Computed Young's modulus, longitudinal speed of sound and elastic constant C11 for crystals of space group P6_3mc

The Young's modulus, longitudinal speed of sound and elastic constant C11 shown here for 16 crystals of space group P6_3mc were not measured but calculated, with PET-OMAD-S as implemented in UPET.

```json
[
  {"crystal": "MoSiC2", "Young's modulus (GPa)": 203, "longitudinal speed of sound (km/s)": 7.625, "C11 (GPa)": 318.12},
  {"crystal": "NbAlC2", "Young's modulus (GPa)": 138, "longitudinal speed of sound (km/s)": 6.937, "C11 (GPa)": 256.62},
  {"crystal": "NbGaC2", "Young's modulus (GPa)": 153, "longitudinal speed of sound (km/s)": 6.378, "C11 (GPa)": 266.00},
  {"crystal": "TiAlWC", "Young's modulus (GPa)": 281, "longitudinal speed of sound (km/s)": 6.154, "C11 (GPa)": 305.97},
  {"crystal": "Mg2Pd3O8", "Young's modulus (GPa)": 139, "longitudinal speed of sound (km/s)": 5.931, "C11 (GPa)": 267.21},
  {"crystal": "NbAlWC", "Young's modulus (GPa)": 270, "longitudinal speed of sound (km/s)": 5.794, "C11 (GPa)": 284.95},
  {"crystal": "NbInC2", "Young's modulus (GPa)": 112, "longitudinal speed of sound (km/s)": 5.568, "C11 (GPa)": 221.66},
  {"crystal": "ZnS", "Young's modulus (GPa)": 89, "longitudinal speed of sound (km/s)": 5.377, "C11 (GPa)": 124.46},
  {"crystal": "Li6ZnS4", "Young's modulus (GPa)": 35, "longitudinal speed of sound (km/s)": 5.025, "C11 (GPa)": 56.85},
  {"crystal": "CdS", "Young's modulus (GPa)": 45, "longitudinal speed of sound (km/s)": 4.117, "C11 (GPa)": 83.62},
  {"crystal": "MgHgS2", "Young's modulus (GPa)": 42, "longitudinal speed of sound (km/s)": 3.926, "C11 (GPa)": 80.08},
  {"crystal": "KGeSb", "Young's modulus (GPa)": 39, "longitudinal speed of sound (km/s)": 3.393, "C11 (GPa)": 48.12},
  {"crystal": "KSnAs", "Young's modulus (GPa)": 39, "longitudinal speed of sound (km/s)": 3.352, "C11 (GPa)": 50.52},
  {"crystal": "HgS", "Young's modulus (GPa)": 37, "longitudinal speed of sound (km/s)": 3.168, "C11 (GPa)": 77.68},
  {"crystal": "KSnSb", "Young's modulus (GPa)": 32, "longitudinal speed of sound (km/s)": 2.990, "C11 (GPa)": 40.21},
  {"crystal": "HgCdTe2", "Young's modulus (GPa)": 28, "longitudinal speed of sound (km/s)": 2.762, "C11 (GPa)": 53.24}
]
```

The Young's modulus was highest for TiAlWC, at 281 GPa, and lowest for HgCdTe2, at 28 GPa. In most cases, a higher Young's modulus was accompanied by a higher elastic constant C11. An exception to this tendency was KGeSb: its Young's modulus was higher than that of Li6ZnS4 (39 GPa against 35 GPa), yet its elastic constant C11 was lower (48.12 GPa against 56.85 GPa). The Young's modulus decreased steadily down the group in the series ZnS 89 GPa, CdS 45 GPa, HgS 37 GPa. Averaged over the 3 crystals that contain aluminium, the Young's modulus was 230 GPa, compared with 76 GPa for the remaining crystals.